### Crystals of four elements: band gap on the k-point mesh, formation energy and maximum atomic spin moment

Values of band gap on the k-point mesh, formation energy and maximum atomic spin moment for 15 crystals of four elements. They were calculated in VASP 6.6.1 with PBE+U. A gap below 0.1 eV counts as zero. The mean atomic mass is given for reference. It follows directly from the formula.

| crystal | gap on the k-point mesh (eV) | formation energy (eV/atom) | max. spin moment of an atom (μB) | mean atomic mass (u) |
|---|---|---|---|---|
| Gd2MnGa6In2 (P4/mmm) | 0.0 | −0.352 | 6.9 | 92.5 |
| Gd2NiAsP (P6_3/mmc) | 0.0 | −1.245 | 6.9 | 95.8 |
| BaEuSi4As4 (P4_2mc) | 0.0 | −0.501 | 6.8 | 70.1 |
| Eu2Co4Si3Ge (P4mm) | 0.0 | −0.544 | 6.7 | 69.7 |
| Na2Nb2MnO7 (Cmcm) | 1.8 | −2.599 | 4.6 | 33.2 |
| Na2MnCuF6 (P4mm) | 0.0 | −2.592 | 4.6 | 27.8 |
| Sr2LuMn3O7 (Pmmm) | 0.0 | −2.667 | 4.2 | 48.2 |
| Mn4Ni3PbO12 (R-3) | 0.0 | −1.531 | 3.9 | 39.8 |
| Rb2KMnF6 (I4/mmm) | 1.8 | −2.991 | 3.8 | 37.9 |
| NaFeAg2O3 (P4_2/mnm) | 0.7 | −0.975 | 3.1 | 48.9 |
| Sr3TaCoO7 (Aea2) | 1.0 | −2.947 | 2.9 | 51.2 |
| Ca5V4NiO15 (P-3m1) | 0.0 | −2.675 | 1.7 | 28.1 |
| Ba2Y2Ni4O11 (Cmmm) | 0.0 | −2.206 | 1.4 | 45.4 |
| NaZrNiO4 (Imma) | 0.3 | −2.351 | 1.4 | 33.8 |
| BaVSi3O9 (Cc) | 1.8 | −3.166 | 1.0 | 29.8 |

Formation energy and mean atomic mass tend to rise together. Where the formation energy is higher, the mean atomic mass is mostly higher. An example that breaks the trend is Na2MnCuF6, whose formation energy of −2.592 eV/atom is higher than the −2.991 eV/atom of Rb2KMnF6, but whose mean atomic mass of 27.8 u is lower than the 37.9 u of Rb2KMnF6. The formation energy of Gd2MnGa6In2 is −0.352 eV/atom, the highest here. The formation energy of BaVSi3O9 is −3.166 eV/atom, the lowest here. The mean formation energy is −2.346 eV/atom over the 9 crystals that contain oxygen. Over the others it is −1.371 eV/atom.